### Calculated defect formation energy, density of states near the Fermi level and maximum shift of a host atom of point defects in crystals that contain chromium

The following table contains the defect formation energy, density of states near the Fermi level and maximum shift of a host atom of 14 point defects in crystals that contain chromium. All values are calculated, using PBEsol in the unnamed code.

```
crystal      crystal structure                                                       defect  defect formation energy (eV)  DOS within 0.4 eV of the Fermi level (states/eV per atom)  max. shift of a host atom (Å)
LaCrAsS                 P4/nmm                                 La vacancy, cell of 31 atoms                          6.44                                                       0.46                            0.2
HfCr2                 P6_3/mmc                                 Hf vacancy, cell of 35 atoms                          5.53                                                       1.05                            0.1
CrB                       Cmcm                           Cr-on-B antisite, cell of 24 atoms                          3.58                                                       0.67                            0.1
Cr2Tl                   I4/mmm                          Tl-on-Cr antisite, cell of 27 atoms                          3.41                                                       0.94                            0.2
Cr4InAgSe8               F-43m  Ag-on-Se antisite (next to 3 Cr and 1 In), cell of 28 atoms                          2.61                                                       0.19                            0.2
Cr5Te8                    C2/m                   Te vacancy (site 1 of 3), cell of 25 atoms                          2.15                                                       0.43                            0.1
Cr2GaC                P6_3/mmc                                 Ga vacancy, cell of 31 atoms                          1.93                                                       0.86                            0.0
Hf2CrCN2                  P3m1             C-on-N antisite (next to 6 Hf), cell of 24 atoms                          1.85                                                       0.26                            0.0
Zn3CrAs2Cl2               Cmm2            As-on-Zn antisite (site 1 of 2), cell of 32 atoms                          1.41                                                       0.23                            0.7
CrWSi4                    C2/m                             O interstitial, cell of 37 atoms                          1.33                                                       0.23                            0.3
CrAlMoC                 P6_3mc                          Al-on-Mo antisite, cell of 32 atoms                          0.85                                                       0.71                            0.1
Cr2FeS4                 spinel                          Fe-on-Cr antisite, cell of 28 atoms                          0.82                                                       0.62                            0.0
CrSi                     P2_13                          Si-on-Cr antisite, cell of 32 atoms                          0.40                                                       0.92                            0.2
Cr2FeO4                 spinel                                 Fe vacancy, cell of 27 atoms                         -0.17                                                       0.39                            0.1
```

The defect formation energy and the density of states near the Fermi level do not appear to be related in any clear way here. The defect formation energy ranges from -0.17 eV for the Fe vacancy in Cr2FeO4 to 6.44 eV for the La vacancy in LaCrAsS. The energies listed are those of neutral defects, referenced to atoms exchanged with the pure elements.